Volume per atom, shear modulus and density of crystals of space group Cm that contain gold

For 20 crystals of space group Cm that contain gold, the volume per atom, shear modulus and density were calculated with PET-OMat-S in UPET 0.3.1, and the results are collected in the table.

\begin{tabular}{lrrr}
\hline
crystal & volume per atom (Å³) & shear modulus (GPa) & density (g/cm³) \\
\hline
In4AuSb5 & 35.113 & 8.25 & 5.982 \\
KYAl2Au2 & 22.970 & 22.61 & 6.939 \\
KBaAl2Au2 & 26.861 & 13.87 & 6.433 \\
Hf3TiZnAu & 19.333 & 49.98 & 12.106 \\
Au4AsP5 & 19.900 & 28.90 & 8.492 \\
Au4As5P & 22.650 & 20.13 & 8.750 \\
HfTi3ZnAu & 17.720 & 47.75 & 9.128 \\
Hf2Ti2ZnAu & 18.478 & 51.63 & 10.710 \\
Al5Co4Au & 13.674 & 58.12 & 6.893 \\
Cu2AuAsSe3S & 22.671 & 10.31 & 6.116 \\
AlIn4AuAs5P & 27.242 & 19.10 & 5.531 \\
Cu2AuAsSeS3 & 20.848 & 14.53 & 5.716 \\
Ni3Au2Sn2 & 16.888 & 27.06 & 11.342 \\
In4NiAg6Au & 18.770 & 17.90 & 10.042 \\
KScAl2Au2 & 22.270 & 17.72 & 6.611 \\
AlGa3Au2P6 & 20.949 & 25.38 & 5.389 \\
Zn4Al5Au & 17.609 & 17.09 & 5.596 \\
KSrAl2Au2 & 25.163 & 18.59 & 6.320 \\
Na2Au2GePb & 23.655 & 14.87 & 8.421 \\
In2AuSb3 & 34.293 & 5.25 & 6.391 \\
\hline
\end{tabular}

The shear modulus ranges from 5.25 GPa for In2AuSb3 to 58.12 GPa for Al5Co4Au. Crystals with a higher shear modulus tend to have a smaller volume per atom. One counterexample is AlGa3Au2P6, whose shear modulus of 25.38 GPa is higher than that of Zn4Al5Au (17.09 GPa), although its volume per atom, 20.949 Å³, is larger than the 17.609 Å³ of Zn4Al5Au. The same holds for AlIn4AuAs5P and Cu2AuAsSeS3: although AlIn4AuAs5P has a higher shear modulus, 19.10 GPa compared with 14.53 GPa, its volume per atom (27.242 Å³) is larger than that of Cu2AuAsSeS3 (20.848 Å³). The 3 crystals that contain hafnium have a mean shear modulus of 49.79 GPa, compared with 19.98 GPa for the others.